Calculated lattice parameter a, band gap and minimum optical phonon frequency of crystals of space group Pmm2 that contain phosphorus

Here we give the lattice parameter a, band gap and minimum optical phonon frequency of 15 crystals of space group Pmm2 that contain phosphorus. The values come from r2SCAN calculations in the unnamed code.

| crystal | a (Å) | band gap (eV) | min. optical phonon at Γ (cm⁻¹) |
|---|---|---|---|
| Al3BAsP3 | 3.7109 | 1.1 | 94.7 |
| Al3GaAsP3 | 3.9057 | 1.7 | 90.9 |
| InBAsP | 3.6260 | 0.0 | 90.3 |
| Al5GaP6 | 3.8731 | 1.9 | 87.0 |
| Al3InAsP3 | 3.9804 | 1.7 | 75.5 |
| AlGaIn2AsP3 | 4.0510 | 1.5 | 67.9 |
| AlTlAsP | 4.1064 | 0.5 | 63.7 |
| Ga4SbAs2P | 4.0504 | 0.7 | 62.9 |
| Al6Sb5P | 4.2829 | 1.0 | 52.7 |
| Ga6Sb3AsP2 | 4.1253 | 0.5 | 46.5 |
| GaIn5AsP5 | 4.1401 | 0.9 | 45.8 |
| GaIn5SbP5 | 4.1928 | 0.5 | 35.9 |
| In6Sb5P | 4.5574 | 0.0 | 34.0 |
| In6Sb3AsP2 | 4.4349 | 0.0 | 33.5 |
| GaIn5BiP5 | 4.2069 | 0.0 | 20.7 |

Crystals with a larger lattice parameter a mostly have a lower minimum optical phonon frequency. There are exceptions. GaIn5AsP5 and Al6Sb5P are a counterexample. With 4.2829 Å against 4.1401 Å, Al6Sb5P has the larger lattice parameter a. But its minimum optical phonon frequency is higher: 52.7 cm⁻¹, against 45.8 cm⁻¹ for GaIn5AsP5. The minimum optical phonon frequency ranges from 20.7 cm⁻¹ for GaIn5BiP5 to 94.7 cm⁻¹ for Al3BAsP3. The series GaIn5AsP5 45.8 cm⁻¹, GaIn5SbP5 35.9 cm⁻¹, GaIn5BiP5 20.7 cm⁻¹ replaces one element by heavier members of its group. The minimum optical phonon frequency falls each time.